For this table we took 10 crystals that contain silver and ran PBEsol calculations in GPAW to get their mean nearest-neighbour distance, density and net spin moment per atom.

| crystal | structure | mean nearest-neighbour distance (Å) | density (g/cm³) | net moment per atom (μB) |
|---|---|---|---|---|
| Fe3Ag3Se4 | Cm | 2.5035 | 6.988 | 0.99 |
| CoAg | CsCl type | 2.6083 | 10.138 | 0.81 |
| Co2CuAg | Cm | 2.4695 | 9.707 | 0.80 |
| CrAgS2 | P-3m1 | 2.4765 | 5.648 | 0.75 |
| CoCuAgIr | P3m1 | 2.5928 | 13.104 | 0.55 |
| CoAg3 | Pmmm | 2.7204 | 10.431 | 0.42 |
| AgRu3Si2 | P6/mmm | 2.5245 | 8.429 | 0.32 |
| CoCuAgSn | F-43m | 2.6721 | 9.866 | 0.16 |
| Cr3Ag2TeS6 | P-62m | 2.3486 | 5.763 | 0.16 |
| Cr3Ag2TeSe5S | P31m | 2.4210 | 6.890 | 0.14 |

Knowing the density of a crystal in this set told us little about its net spin moment per atom.